## Crystals of four elements: density and volume per atom

The following 14 crystals of four elements were calculated with PET-MAD-S 1.6 in UPET, and the table reports their density and volume per atom. The mean atomic mass requires no calculation beyond the chemical formula of each crystal.

```
crystal      structure  density (g/cm³)  volume per atom (Å³)  mean atomic mass (u)
Al4Bi2AsP           Pm              4.9                  26.7                 78.97
Mg2Zn2Te3S        Pmm2              4.4                  28.3                 74.28
AlGa2SbAs2        P3m1              4.9                  24.8                 73.01
NaMoSO             R3m              5.1                  13.5                 41.75
MgHgH3F           Amm2              5.7                  12.0                 41.15
AlIn2SbN2         P3m1              6.1                  18.5                 67.73
CdHgC2N4          R-3m              6.0                  13.6                 49.13
LaFeAsO         P4/nmm              7.0                  17.0                 71.42
Hf2Si6Ge3C5       P3m1              5.8                  14.5                 50.21
ZrHfTiN3        P2_1/m              8.9                  11.1                 59.93
K2CdCl2F2       I4/mmm              2.7                  26.1                 42.79
Li3TlTeSe2      P4/mmm              4.5                  26.7                 72.96
ScV2BrN2         P-6m2              5.5                  12.9                 42.46
NbCu2BrN2        P-6m2              7.0                  13.0                 54.65
```

- The volumes per atom range from 11.1 Å³ for ZrHfTiN3 to 28.3 Å³ for Mg2Zn2Te3S.
- A larger volume per atom usually goes with a higher mean atomic mass in this table.
- A case that does not fit is the comparison of NaMoSO (volume per atom 13.5 Å³, mean atomic mass 41.75 u) with ZrHfTiN3 (volume per atom 11.1 Å³, mean atomic mass 59.93 u), where the larger volume per atom is accompanied by a lower mean atomic mass.
- The 5 crystals that contain nitrogen have a mean volume per atom of 13.8 Å³, compared with 21.1 Å³ for the others.

These results do not indicate whether every crystal listed can be made. Some of them exist only on paper.